### Crystals that contain arsenic: computed mean nearest-neighbour distance and minimum optical phonon frequency

For 11 crystals that contain arsenic, the mean nearest-neighbour distance and minimum optical phonon frequency were calculated with WC using SIESTA, and the results are collected in the following table.

\begin{tabular}{lrrr}
\hline
crystal & structure & mean nearest-neighbour distance (Å) & min. optical phonon at Γ (cm⁻¹) \\
\hline
Sr2AsBr & R-3m & 3.11 & 69.9 \\
Cd2AsCl & R3m & 2.59 & 22.1 \\
PtAs2O6 & P-31m & 1.95 & 136.2 \\
MgHgPb2As4 & I-4 & 2.67 & 26.6 \\
Cu2AuAsS4 & P-42m & 2.31 & 21.8 \\
Na4HgAs2 & R-3m & 2.78 & 43.1 \\
Li2As2C & I4/mmm & 2.15 & 44.2 \\
In2AsP & R3m & 2.59 & 45.8 \\
MgGa2As2 & R-3m & 2.56 & 70.8 \\
GaSb2AsP2 & P3m1 & 2.53 & -27.8 \\
Ga4SbAs3 & Amm2 & 2.49 & 46.9 \\
\hline
\end{tabular}

With 136.2 cm⁻¹, PtAs2O6 shows the highest minimum optical phonon frequency of the set, whereas GaSb2AsP2, at -27.8 cm⁻¹, shows the lowest minimum optical phonon frequency. Judging from these values, mean nearest-neighbour distance and minimum optical phonon frequency are not related in any evident manner. MgGa2As2 and GaSb2AsP2 have nearly the same mean nearest-neighbour distance, 2.56 Å and 2.53 Å, but clearly different minimum optical phonon frequency, 70.8 cm⁻¹ and -27.8 cm⁻¹. In the table, negative phonon frequencies stand for imaginary frequencies, which indicate that the structure is not stable in this form.